The table below lists the minimum direct gap, electron affinity and ionisation energy of 19 films that contain selenium, all calculated with LDA in SIESTA. We start from structures that had already been relaxed with PBE.

```
crystal	crystal structure	film	minimum direct gap (eV)	electron affinity (eV)	ionisation energy (eV)
Li3PSe2S2(100)	P-42_1m	6.2 Å	2.6	3.41	5.89
K2Au2GeSe4(010)	Fddd	7.0 Å	1.9	3.45	5.31
Zn4CdSe5(100)	I-4m2	4.1 Å	2.3	3.54	5.89
Mg4Te3Se(010)	Cm	9.0 Å	2.5	3.55	6.09
Mg3Se2S(11-20)	P3m1	8.3 Å	2.8	3.60	6.37
ZrCdSeC(11-20)	P3m1	8.0 Å	1.1	3.84	4.68
Zn5TeSe4(100)	I-4m2	8.3 Å	1.7	3.89	5.56
Zn2SeS(11-20)	–	8 Å, S at the surface	2.3	4.03	6.31
Zn3Cd2SeS4(11-20)	R3m	6.0 Å	2.2	4.11	6.29
AlInCu2Se4(11-20)	P-3m1	7.9 Å	1.6	4.16	5.77
SnPbTeSe(11-20)	R3m	6.7 Å	0.8	4.18	4.69
Cd2HgTe2Se(010)	Imm2	6.9 Å	1.2	4.20	5.37
Cd2SeS(11-20)	P3m1	6.4 Å	1.9	4.30	6.20
Pb6Te2SeS3(110)	P2/m	11.5 Å	0.4	4.33	4.78
GeSe2(110)	I-42d	6.4 Å	1.4	4.50	5.92
Ga2Se3(010)	Cc	18.0 Å	1.0	4.51	5.56
ZnHg2SeS2(11-20)	P3m1	8.3 Å	1.2	4.78	5.96
Ge4Se5S3(100)	C2	5.1 Å	0.8	4.80	5.53
GaCuSe2(110)	I-42d	6.0 Å	1.1	4.84	5.65
```

Of all the crystals in the table, Mg3Se2S(11-20) has the largest minimum direct gap, 2.8 eV, and Pb6Te2SeS3(110) the smallest, 0.4 eV. The ionisation energy and the minimum direct gap tend to rise together: where the ionisation energy is higher, the minimum direct gap is usually larger too.

ZnHg2SeS2(11-20) and K2Au2GeSe4(010) go against this tendency. ZnHg2SeS2(11-20) has the higher ionisation energy (5.96 eV against 5.31 eV), yet its minimum direct gap is smaller: 1.2 eV against 1.9 eV. Likewise, Cd2SeS(11-20) has a higher ionisation energy than Li3PSe2S2(100) (6.20 eV versus 5.89 eV), but its minimum direct gap is smaller, with 1.9 eV for Cd2SeS(11-20) compared with 2.6 eV for Li3PSe2S2(100). The crystals Li3PSe2S2(100) and GeSe2(110) have nearly the same ionisation energy, 5.89 eV and 5.92 eV, yet their minimum direct gap differs clearly: 2.6 eV against 1.4 eV.